We calculated the formation energy, density and volume per atom of 11 crystals that contain tantalum. The method was PBEsol, and the program was the unnamed code. The mean atomic mass is given for reference. It is obtained from the formula, not from the calculations.

```
crystal       structure  formation energy (eV/atom)  density (g/cm³)  volume per atom (Å³)  mean atomic mass (u)
TaNbO5           P2_1/m                     -2.7875             6.07                13.827                    51
TiTa2NbO8          Cmmm                     -2.7669             7.66                11.394                    53
TiTaNbC3           P3m1                     -0.7778             9.31                10.640                    60
Ti6Ta5NbAl12     I4/mmm                     -0.3239             6.92                16.082                    67
TiTaSi2            Pmmm                     -0.4656             7.99                14.810                    71
ZrTa3Si8             Cm                     -0.4514             7.89                15.065                    72
TaNbC2               Cm                     -0.6639            11.26                10.979                    74
Zr2Hf2TaNbN6       Amm2                     -1.6455            11.06                11.230                    75
Ta5Nb3C8           R-3m                     -0.6690            12.11                10.970                    80
TaAlRu2          P4/mmm                     -0.6529            11.84                14.374                   103
Ta8Nb2Ge5          C2/m                      0.0354            12.47                17.727                   133
```

Of all crystals listed, Ta8Nb2Ge5 has the largest volume per atom (17.727 Å³). TiTaNbC3 has the smallest volume per atom (10.640 Å³). Crystals with a larger volume per atom tend to have a higher formation energy. The trend is not strict. Compare TaNbO5 with Ta5Nb3C8. The volume per atom is 13.827 Å³ for TaNbO5 and 10.970 Å³ for Ta5Nb3C8. The formation energy, however, is -2.7875 eV/atom for TaNbO5 and -0.6690 eV/atom for Ta5Nb3C8, so that of TaNbO5 is lower. Of the crystals listed, 3 contain carbon. These have a mean volume per atom of 10.863 Å³, compared with 14.314 Å³ for the remainder.